# Crystals of space group P1: formation energy, density and mean nearest-neighbour distance

Each row gives formation energy, density and mean nearest-neighbour distance for one of 13 crystals of space group P1. The numbers were calculated with MACE-MPA-0, using MACE.

\begin{tabular}{lrrr}
\hline
crystal & formation energy (eV/atom) & density (g/cm³) & mean nearest-neighbour distance (Å) \\
\hline
ZrHfSi2O8 & -3.147 & 2.792 & 1.7097 \\
Al4Ga4Si3GeO20 & -2.624 & 3.794 & 1.7448 \\
Al4Ga4SiGe3O20 & -2.414 & 4.084 & 1.7872 \\
Li2Al2SiGe3O12 & -2.412 & 3.874 & 1.7647 \\
Al3In5O12 & -2.186 & 6.482 & 1.9739 \\
Zn3CdSi2Ge2O12 & -1.826 & 6.186 & 1.8796 \\
YSc2AlN4 & -1.582 & 4.530 & 2.1138 \\
Sc2Al3InN6 & -1.234 & 4.064 & 1.9508 \\
MgTiS3 & -1.234 & 2.773 & 2.3812 \\
Mg4Si2GeSnN8 & -0.862 & 3.934 & 1.8832 \\
Al3Ga2InAs6 & -0.390 & 4.447 & 2.4880 \\
ZnAl6In3 & 0.104 & 4.662 & 2.7717 \\
Si6GeSnC4 & 0.215 & 4.021 & 2.0203 \\
\hline
\end{tabular}

Where the mean nearest-neighbour distance is larger, the formation energy is usually higher too. Compare YSc2AlN4 (mean nearest-neighbour distance 2.1138 Å, formation energy -1.582 eV/atom) with Mg4Si2GeSnN8 (mean nearest-neighbour distance 1.8832 Å, formation energy -0.862 eV/atom). Here the crystal with the larger mean nearest-neighbour distance has the lower formation energy.